Net spin moment per atom and density of states near the Fermi level of crystals that contain oxygen

The calculations used vdW-DF-cx in SIESTA 5.4.2 and cover 11 crystals that contain oxygen. For each, the table gives the net spin moment per atom and density of states near the Fermi level. The geometries come from an earlier relaxation with PBE.

| crystal | net moment per atom (μB) | DOS within 0.2 eV of the Fermi level (states/eV per atom) |
|---|---|---|
| V2O3 (R-3c) | 0.00 | 0.955 |
| K2IrMoO6 (P4/mmm) | 0.06 | 0.440 |
| La2VRuO6 (P4/mmm) | 0.11 | 0.488 |
| RuSnPb2O6 (Pmm2) | 0.13 | 0.398 |
| Ba2VRuO6 (P4/mmm) | 0.14 | 0.379 |
| SrRu2PbO6 (I-42m) | 0.30 | 0.611 |
| VO2 (P4_2/mnm) | 0.33 | 0.509 |
| Ba2TaFeO6 (P4/mmm) | 0.43 | 0.234 |
| La2VFeO6 (P4/mmm) | 0.44 | 0.423 |
| La2MnFeO6 (P4/mmm) | 0.64 | 0.308 |
| CrO2 (P4_2/mnm) | 0.67 | 0.234 |

Crystals with a larger net spin moment per atom tend to have a lower density of states near the Fermi level. The tendency does not hold for SrRu2PbO6 and K2IrMoO6. Although SrRu2PbO6 has a larger net spin moment per atom, 0.30 μB compared with 0.06 μB, its density of states near the Fermi level of 0.611 states/eV per atom is higher than the 0.440 states/eV per atom of K2IrMoO6. Averaged over the 3 crystals that contain iron, the density of states near the Fermi level is 0.322 states/eV per atom, against 0.502 states/eV per atom for the rest. Whether all of these crystals can be made is not settled by such calculations. Some of them exist only on paper.